Crystals of space group I-42m and their calculated density and mean nearest-neighbour distance

The entries in the table are the density and mean nearest-neighbour distance of 6 crystals of space group I-42m, computed with PET-OMAD-S in UPET. The mean atomic mass is simply obtained from the formula, whereas the other values come from the calculations.

| crystal | density (g/cm³) | mean atomic mass (u) | mean nearest-neighbour distance (Å) |
|---|---|---|---|
| Cu2HgPbTe4 | 7.13 | 131 | 2.63 |
| AlIn3Se4 | 5.59 | 86 | 2.66 |
| CdCu2GeSe4 | 5.77 | 79 | 2.42 |
| ZnAl2Se4 | 4.42 | 62 | 2.42 |
| AlGaIn2N4 | 6.08 | 48 | 1.98 |
| MgZn3S4 | 3.62 | 44 | 2.34 |

The mean nearest-neighbour distance and the mean atomic mass go roughly hand in hand: a larger mean nearest-neighbour distance usually comes with a higher mean atomic mass. AlIn3Se4 and Cu2HgPbTe4 show that the rule can fail. The mean nearest-neighbour distance is larger for AlIn3Se4 (2.66 Å) than for Cu2HgPbTe4 (2.63 Å), whereas the mean atomic mass is lower for AlIn3Se4 (86 u) than for Cu2HgPbTe4 (131 u).